For 14 crystals of space group P4/mmm, the table gives the density, maximum zone-centre phonon frequency without LO shift, minimum optical phonon frequency and mean nearest-neighbour distance that PBEsol calculations in the unnamed code yield.

```
crystal      density (g/cm³)  max. phonon at Γ, no LO shift (cm⁻¹)  min. optical phonon at Γ (cm⁻¹)  mean nearest-neighbour distance (Å)
NiCu2Ag                 9.83                                247.78                              131                               2.5838
HfTi2Pb3O9              9.04                                743.45                             −198                               2.1257
TaFePb2O6               9.94                                661.51                              −44                               2.1047
CoRuSi4                 5.56                                385.64                              144                               2.3160
Ru2SiGe                 9.74                                403.50                              119                               2.5599
Al2CoW                  9.36                                375.72                              118                               2.5065
ZrZn4Sb2As2             6.32                                214.19                               27                               2.6494
PdIrSi2                10.94                                372.32                               60                               2.5907
BaZrFe2O6               6.90                                689.51                             −228                               2.0091
Ti2CuMo                 7.20                                298.61                              138                               2.6674
TiAlPt2                13.26                                345.37                               79                               2.6679
NiPd                   10.86                                256.95                              195                               2.5913
Al4CuRh5                8.76                                405.71                               76                               2.5374
InAg2Ge                 9.00                                148.72                               63                               2.9718
```

When we move to crystals whose maximum zone-centre phonon frequency without LO shift is higher, the mean nearest-neighbour distance mostly becomes smaller. Compare TiAlPt2 with NiCu2Ag: the maximum zone-centre phonon frequency without LO shift is 345.37 cm⁻¹ for TiAlPt2 and 247.78 cm⁻¹ for NiCu2Ag, while the mean nearest-neighbour distance is 2.6679 Å and 2.5838 Å. So the crystal with the higher maximum zone-centre phonon frequency without LO shift here has the larger mean nearest-neighbour distance. Another exception comes from Ru2SiGe and Al2CoW. The maximum zone-centre phonon frequency without LO shift of Ru2SiGe is higher (403.50 cm⁻¹ versus 375.72 cm⁻¹), yet Ru2SiGe has a larger mean nearest-neighbour distance than Al2CoW, with 2.5599 Å compared with 2.5065 Å. Of all entries, InAg2Ge has the largest mean nearest-neighbour distance, at 2.9718 Å, and BaZrFe2O6 the smallest mean nearest-neighbour distance, at 2.0091 Å. We write imaginary phonon frequencies as negative values in the table. When one appears, the structure is not stable in the form shown.